The table covers 11 films with (0001) faces. Its columns give the minimum direct gap, ionisation energy and electron affinity, computed with PBE0@PBE in GPAW 26.7.0. The structures were relaxed beforehand with PBEsol.

| crystal | crystal structure | film | minimum direct gap (eV) | ionisation energy (eV) | electron affinity (eV) |
|---|---|---|---|---|---|
| CO2(0001) | P3_121 | 7.7 Å | 8.6 | 11.0 | 2.60 |
| GeO2(0001) | P3_121 | 7.6 Å | 5.4 | 10.0 | 4.67 |
| SnO2(0001) | P3_121 | 10.4 Å | 4.1 | 9.1 | 5.01 |
| Ga2O3(0001) | R-3c | 9.0 Å | 5.5 | 8.6 | 3.21 |
| Al2O3(0001) | – | 9 Å, Al at the surface | 7.3 | 8.4 | 1.09 |
| GaInO3(0001) | R-3 | 14.1 Å | 4.1 | 7.9 | 3.79 |
| In2S3(0001) | R-3c | 11.7 Å | 2.4 | 7.8 | 5.39 |
| MgGeO3(0001) | R-3 | 9.2 Å | 6.4 | 7.6 | 1.30 |
| In2O3(0001) | R-3c | 4.9 Å | 3.4 | 7.2 | 3.77 |
| Rh2O3(0001) | R-3c | 9.2 Å | 2.5 | 6.4 | 4.04 |
| CaMg2Bi2(0001) | P-3m1 | 22.8 Å | 1.8 | 4.4 | 2.57 |

On the whole, a crystal with a larger minimum direct gap also has a higher ionisation energy. This is a tendency, not a law. MgGeO3(0001) is an exception. Its minimum direct gap is larger than that of SnO2(0001) (6.4 eV against 4.1 eV). Yet its ionisation energy is lower: 7.6 eV against 9.1 eV. The ionisation energy ranges from 4.4 eV for CaMg2Bi2(0001) to 11.0 eV for CO2(0001).